Below are band gaps of 14 crystals of space group Pn-3m that contain oxygen. None of the values is measured. They were computed in VASP 6.6.1 with PBEsol. Unlike the other columns, the mean atomic mass is taken from the formula.

| crystal | band gap (eV) | mean atomic mass (u) |
|---|---|---|
| Hg2O | 0.00 | 139.1 |
| Au2O | 0.00 | 136.6 |
| Cs3RbO2 | 1.60 | 86.0 |
| In2O | 0.00 | 81.9 |
| Ag2O | 0.00 | 77.2 |
| LiAg3O2 | 0.00 | 60.4 |
| Rb3LiO2 | 1.07 | 49.2 |
| LiCu3O2 | 0.00 | 38.3 |
| K3LiO2 | 1.61 | 26.0 |
| KNa3O2 | 1.51 | 23.3 |
| Na2O | 0.64 | 20.7 |
| Na3LiO2 | 2.38 | 18.0 |
| NaLi3O2 | 3.82 | 12.6 |
| Li2O | 2.68 | 10.0 |

Sorting by mean atomic mass roughly reverses the order by band gap. The crystals with a higher mean atomic mass mostly show a smaller band gap. Compare Cs3RbO2 with LiCu3O2. The mean atomic mass of Cs3RbO2 is higher, at 86.0 u against 38.3 u. The band gap of Cs3RbO2 is larger, at 1.60 eV against 0.00 eV. This breaks the trend. The series Na3LiO2 2.38 eV, K3LiO2 1.61 eV, Rb3LiO2 1.07 eV changes one element, moving down its group. The band gap decreases every time. The 4 crystals that contain sodium have a mean band gap of 2.09 eV. The others average 0.70 eV.